# Mean nearest-neighbour distance and minimum direct gap of sheets that contain indium from calculation

We report the mean nearest-neighbour distance and minimum direct gap of 12 sheets that contain indium. Each value was calculated with PBE+D3(BJ), as implemented in VASP 6.6.1.

| crystal | form | mean nearest-neighbour distance (Å) | minimum direct gap (eV) |
|---|---|---|---|
| InBr3 | single layer | 2.71 | 3.0 |
| InBiS3 | single layer | 2.67 | 1.9 |
| AlInS3 | 2 layers | 2.40 | 1.8 |
| GaInTe2 | parallel, Te over Te | 2.70 | 1.1 |
| InSbTeSe2 | single layer | 2.85 | 1.1 |
| ScInTe2S | turned 180°, S over a deeper Te | 2.76 | 1.1 |
| AlGaIn2Se6 | 2 layers | 2.50 | 1.1 |
| In2Te5 | 2 layers | 2.83 | 1.0 |
| InTe | turned 180°, Te over a hollow | 2.83 | 1.0 |
| In2SbI | single layer | 2.94 | 0.9 |
| InBiSb4Te9 | single layer | 3.00 | 0.8 |
| InSbTe2S | 3 layers | 2.85 | 0.6 |

- InBr3 has the largest minimum direct gap in the table, and InSbTe2S has the smallest minimum direct gap.
- Where the minimum direct gap is larger, the mean nearest-neighbour distance is usually smaller.
- Compared with AlGaIn2Se6, InBr3 has a larger minimum direct gap (3.0 eV against 1.1 eV) but a larger mean nearest-neighbour distance (2.71 Å against 2.50 Å), contrary to the trend.
- Separating the 7 crystals that contain tellurium from the rest gives a mean minimum direct gap of 1.0 eV for this group and 1.7 eV for the remainder.